Each row holds one of 16 point defects in crystals that contain selenium. The columns give the distance to the site's neighbours and maximum gap near the Fermi level, calculated with PBE in CP2K.

```
crystal	crystal structure	defect	mean distance to neighbours (Å)	max. gap near the Fermi level (eV)
RbLuSe2	R-3m	Cs-doped, cell of 28 atoms	3.498	1.987
Ca4Te3Se	Pm-3m	Pb-doped, cell of 32 atoms	3.209	1.795
HfTeSe	–	14.3% I, sheet	3.023	0.248
Pb3Se2S	Immm	Li-doped, cell of 30 atoms	3.018	0.492
Pb3SeS2	I4/mmm	As-doped, cell of 30 atoms	3.015	0.285
Pb6Te5Se	C2/m	P-doped, cell of 24 atoms	3.002	0.391
Cd2SeS	P3m1	5.56% Sb	2.809	0.998
W3Se2S4	–	12.5% Sb, sheet	2.804	1.582
ZrSe2	Pca2_1	Hf-doped, cell of 24 atoms	2.755	0.642
HfSeS	–	Cl-doped, sheet, cell of 27 atoms	2.703	1.091
Cd3Te2Se	P31m	8.33% As	2.634	0.276
Cd2TeSe	R3m	As-doped, cell of 28 atoms	2.623	0.250
Ge3TeSeS	Cm	P-doped, cell of 24 atoms	2.524	0.419
Zn4Te2SeS	Amm2	25% Cu	2.497	0.308
GeAsSe	–	Al-doped, sheet, cell of 24 atoms	2.468	1.657
ZnCdSeS	Pmm2	N-doped, cell of 32 atoms	2.092	0.734
```

In this table, the distance to the site's neighbours does not follow the maximum gap near the Fermi level in any clear way.